### Calculated band gap, formation energy, shear modulus and bulk modulus of crystals of space group C2/m that contain selenium

Calculations with rVV10, performed in the unnamed plane-wave code, provide the band gap, formation energy, shear modulus and bulk modulus of the 7 crystals of space group C2/m that contain selenium gathered in the following table.

| crystal | band gap (eV) | formation energy (eV/atom) | shear modulus (GPa) | bulk modulus (GPa) |
|---|---|---|---|---|
| GePb3Se4 | 0.0 | −0.315 | 13.20 | 27 |
| SnPb3Se4 | 0.0 | −0.364 | 13.67 | 27 |
| GeSnBi4Se8 | 0.2 | −0.376 | 23.43 | 40 |
| Ga2Se2S3 | 0.9 | −0.432 | 14.36 | 26 |
| Ga2SeS4 | 1.2 | −0.513 | 14.41 | 24 |
| Al2Se5 | 1.1 | −0.573 | 13.73 | 23 |
| TiSn2Se2S4 | 0.0 | −0.662 | 18.70 | 37 |

The band gap and the bulk modulus broadly move in opposite directions: where the band gap is larger, the bulk modulus is usually lower. Among the departures from this tendency is GeSnBi4Se8. Its band gap of 0.2 eV exceeds the 0.0 eV of GePb3Se4, whereas its bulk modulus (40 GPa) is higher than the 27 GPa found for GePb3Se4. The 3 crystals that contain tin have a mean band gap of 0.1 eV, compared with 0.8 eV for the rest.